This table holds the formation energy and volume per atom for 10 crystals of space group Pmmm that contain boron. None of it is measured: the numbers were computed with PBE, using VASP 6.6.1. Unlike the other columns, the mean atomic mass is simply worked out from the formula.

```
crystal    formation energy (eV/atom)  volume per atom (Å³)  mean atomic mass (u)
MgAl3B8                        -0.102                  8.71                    16
ScAlB4                         -0.448                  9.23                    19
ScVB4                          -0.804                  8.82                    23
Cr3AlB4                        -0.437                  8.73                    28
ScNbB4                         -0.897                  9.49                    30
Cr3GaB4                        -0.336                  8.80                    34
AgGeB4                          0.554                 10.60                    37
InGeB4                          0.554                 11.18                    38
HfAlB4                         -0.445                  9.27                    41
Zn6Co11B6                      -0.183                 10.02                    48
```

The largest volume per atom belongs to InGeB4, with 11.18 Å³, and the smallest volume per atom to MgAl3B8, with 8.71 Å³. If you sort by volume per atom, you will see the mean atomic mass climb along with it for most of the crystals, though not for every one. An exception to watch for is ScAlB4. Its volume per atom of 9.23 Å³ is above the 8.73 Å³ of Cr3AlB4, and still its mean atomic mass (19 u) is lower than that of Cr3AlB4 (28 u). A further exception comes from comparing AgGeB4 with HfAlB4. For volume per atom, AgGeB4 reaches 10.60 Å³ and HfAlB4 reaches 9.27 Å³, so the volume per atom of AgGeB4 is larger. Even so, the mean atomic mass of AgGeB4 (37 u) is lower than that of HfAlB4 (41 u).